Calculated distance to the site's neighbours, change in volume per atom and density of states near the Fermi level for point defects in crystals that contain aluminium

The distance to the site's neighbours, change in volume per atom and density of states near the Fermi level in the following table were computed in SIESTA with PBEsol, for 7 point defects in crystals that contain aluminium.

```
crystal      crystal structure                     defect  mean distance to neighbours (Å)  change in volume (%)  DOS within 0.4 eV of the Fermi level (states/eV per atom)
Al4Ag3                  I4/mmm                   6.67% Au                           2.8810                  0.19                                                       0.30
Al2CuAg                   Pmm2                     25% In                           2.8707                  4.02                                                       0.34
Al3Cu4Ru3                   Pm                   12.5% Pd                           2.6606                  1.67                                                       0.60
Zr4Al2CN                 P-3m1  P-doped, cell of 32 atoms                           2.4281                  2.02                                                       0.39
Hf2Al4C5                  R-3m                      20% N                           2.3026                 -1.44                                                       0.13
AlCu2Ag                   P2/m                     25% Au                           2.6933                  0.28                                                       0.27
Al3Cu3AgPt5               P2/m                     10% Au                           2.7390                  0.81                                                       0.25
```

Al3Cu4Ru3 with 12.5% Pd has the highest density of states near the Fermi level in the table, 0.60 states/eV per atom, and Hf2Al4C5 with 20% N the lowest, 0.13 states/eV per atom. Crystals with a higher density of states near the Fermi level mostly have a larger change in volume per atom as well. Compare Al4Ag3 with 6.67% Au and Al3Cu3AgPt5 with 10% Au: the density of states near the Fermi level is higher for Al4Ag3 with 6.67% Au (0.30 states/eV per atom, against 0.25 states/eV per atom), but the change in volume per atom is smaller (0.19 %, against 0.81 %).